### Work function and density of states near the Fermi level computed for a set of films that contain titanium

The work function and density of states near the Fermi level of 18 films that contain titanium were computed at the r2SCAN level with the unnamed plane-wave code. The table below collects the results. Before these calculations, the structures had been relaxed with PBEsol.

\begin{tabular}{lrrrr}
\hline
crystal & crystal structure & film & work function (eV) & DOS within 0.2 eV of the Fermi level (states/eV per atom) \\
\hline
TiVO4(010) & Pc & 13.7 Å & 5.667 & 0.161 \\
TiNbO4(100) & I-4m2 & 5.9 Å & 3.451 & 0.284 \\
ZrTi2N3(110) & I4/mmm & 6.5 Å & 2.425 & 0.375 \\
TiTaCN(11-20) & R3m & 7.7 Å & 3.536 & 0.380 \\
TiTaC2(11-20) & R-3m & 6.2 Å & 3.936 & 0.438 \\
TiV3Al2C2(11-20) & P3m1 & 4.4 Å & 3.926 & 0.446 \\
Ti4C3N(11-20) & R-3m & 4.5 Å & 3.899 & 0.450 \\
ZrTiSi4(110) & F222 & 6.4 Å & 3.987 & 0.472 \\
ZrTi2NbN4(11-20) & R3m & 6.1 Å & 3.051 & 0.503 \\
ZrTiSi2Ge2(100) & C2 & 6.6 Å & 4.103 & 0.511 \\
TiIrSi2(100) & Pmn2\_1 & 7.8 Å & 4.757 & 0.514 \\
ZrTiSn2(100) & Pmn2\_1 & 6.3 Å & 3.991 & 0.572 \\
TiNbAl2Ru4(11-20) & R-3m & 6.4 Å & 4.576 & 0.585 \\
TiNbGe4(110) & F222 & 8.6 Å & 4.105 & 0.632 \\
TiNi4Mo(110) & C2/m & 10.1 Å & 4.484 & 0.748 \\
TiSe(001) & Pnma & 6.2 Å & 3.983 & 0.774 \\
Ti3SeS2(010) & Cm & 4.9 Å & 3.849 & 0.798 \\
Ti3Nb3Bi2(10-10) & R32 & 4.3 Å & 3.839 & 0.998 \\
\hline
\end{tabular}

Comparing density of states near the Fermi level with work function for these crystals gave no clear tendency in either direction.